Density, formation energy and mean nearest-neighbour distance in a set of crystals that contain gallium

For 17 crystals that contain gallium we calculated the density, formation energy and mean nearest-neighbour distance with PET-OMat-S, using UPET 0.3.1, and the results are collected in the following table. We list the mean atomic mass for reference. It is worked out from the formula, not from the calculations.

```
crystal         structure  density (g/cm³)  mean atomic mass (u)  formation energy (eV/atom)  mean nearest-neighbour distance (Å)
GaIn3Bi4            P-43m              6.7                156.26                        0.04                                2.881
Sr3CaLiGaAs4           Cm              4.1                 67.93                       -1.00                                2.748
MnGa2Ru            P4/mmm              8.8                 73.86                       -0.19                                2.617
Ga3Sb2P              P3m1              5.0                 80.61                       -0.17                                2.534
GaNi3          Cu3Au type              8.9                 61.45                       -0.28                                2.528
Ta6ZnBeGa2           Amm2             13.4                129.95                       -0.16                                2.517
Al5Ga2InAs6P2          Pm              4.0                 56.29                       -0.43                                2.449
Ga4As3P              P3m1              4.8                 66.83                       -0.34                                2.449
Al2Ga4As3P3            Cm              4.0                 54.21                       -0.42                                2.411
Ga5As2P3               Cm              4.5                 59.14                       -0.38                                2.402
Al2GaInP4              P1              3.4                 45.30                       -0.46                                2.400
AlGa2Sb2N            P3m1              5.0                 70.66                        0.08                                2.313
Ga2In2AsN3            R3m              6.1                 60.75                       -0.04                                2.112
Ga3InBi2N6           P31m              7.5                 68.83                        0.17                                2.065
Ga4PN3               P3m1              5.3                 43.99                       -0.31                                2.018
ScGaN2             Pmc2_1              4.5                 35.67                       -1.06                                2.004
Sc4GaB2N7              Cm              3.7                 26.37                       -1.10                                1.816
```

Of the crystals in the table, Ga3InBi2N6 has the highest formation energy, at 0.17 eV/atom, and Sc4GaB2N7 has the lowest formation energy, at -1.10 eV/atom. As a rule of thumb for this table, the density is higher in crystals whose formation energy is higher. The tendency does not hold everywhere. Compare AlGa2Sb2N and GaNi3: the formation energy is 0.08 eV/atom for AlGa2Sb2N and -0.28 eV/atom for GaNi3, while the density is 5.0 g/cm³ for AlGa2Sb2N and 8.9 g/cm³ for GaNi3, so the density of AlGa2Sb2N is lower. A calculation of this type does not establish that a crystal can be made, and some of the crystals considered here exist only on paper.